The table below gives calculated densities for 12 crystals of space group P6mm, obtained with PBE as implemented in VASP. The column giving mean atomic mass is obtained from each formula and is not an outcome of the calculations.

| crystal | density (g/cm³) | mean atomic mass (u) |
|---|---|---|
| CaH3 | 1.7 | 10.78 |
| Na2Al2O | 1.8 | 23.19 |
| SnH2 | 3.2 | 40.24 |
| PbH2O3 | 6.4 | 42.87 |
| ZnBe3Se4 | 2.6 | 51.04 |
| Ho2BN3 | 5.4 | 63.78 |
| PrTaH2 | 9.0 | 80.97 |
| HfNbSe4 | 5.9 | 97.88 |
| Ca2Ta3O | 7.2 | 106.50 |
| CaTeI3 | 3.3 | 109.68 |
| GaInTe3 | 4.3 | 113.47 |
| Pt2SnSe3 | 10.5 | 124.30 |

The highest density in the table belongs to Pt2SnSe3 (10.5 g/cm³), and the lowest to CaH3 (1.7 g/cm³). As a rule, though not without exception, a higher density is accompanied by a higher mean atomic mass in this set. One counter-example is PbH2O3, whose density of 6.4 g/cm³ is higher than the 3.3 g/cm³ of CaTeI3. Even so, its mean atomic mass is lower, at 42.87 u compared with 109.68 u. Density is mean atomic mass over volume per atom, so the lower density of CaTeI3 comes from the extra room its atoms take up (55.1 Å³, against 11.2 Å³ for PbH2O3), even though they are heavier. The same holds for PrTaH2 compared with GaInTe3: although the density of PrTaH2 (9.0 g/cm³) is higher than that of GaInTe3 (4.3 g/cm³), the mean atomic mass of PrTaH2 is lower, at 80.97 u against 113.47 u. GaInTe3 is less dense than PrTaH2 although its atoms are heavier, because they take up more room: 44.3 Å³ per atom against 14.9 Å³.